Maximum zone-centre phonon frequency without LO shift and formation energy computed for crystals that contain selenium

Calculations with PBEsol in VASP gave the maximum zone-centre phonon frequency without LO shift and formation energy of the 8 crystals that contain selenium listed here.

| crystal | structure | max. phonon at Γ, no LO shift (cm⁻¹) | formation energy (eV/atom) |
|---|---|---|---|
| MgZnSe2 | P-4m2 | 303 | -0.929 |
| NaGaSe2 | I-42d | 254 | -0.824 |
| MgZn2CdSe4 | Pm | 296 | -0.761 |
| LiSiBSe4 | I-4 | 592 | -0.495 |
| ZnCdHgSe3 | Imm2 | 202 | -0.458 |
| Pb2TeSe | P4mm | 98 | -0.289 |
| Cd2Hg3Te4Se | Imm2 | 165 | -0.241 |
| Sb4Te3Se3 | C2/m | 186 | -0.185 |

No crystal in the table exceeded LiSiBSe4 in maximum zone-centre phonon frequency without LO shift, which came to 592 cm⁻¹, and none fell below Pb2TeSe, at 98 cm⁻¹. A higher maximum zone-centre phonon frequency without LO shift mostly went together with a lower formation energy. Not every crystal followed this tendency. LiSiBSe4, with a maximum zone-centre phonon frequency without LO shift of 592 cm⁻¹, had a higher maximum zone-centre phonon frequency without LO shift than NaGaSe2 (254 cm⁻¹), yet its formation energy of -0.495 eV/atom was higher than the -0.824 eV/atom of NaGaSe2. Taken separately, the 3 crystals that contain tellurium averaged 150 cm⁻¹ in maximum zone-centre phonon frequency without LO shift, while the others averaged 329 cm⁻¹.

Whether every one of these crystals can be made was not shown by these calculations. Some of them exist only on paper.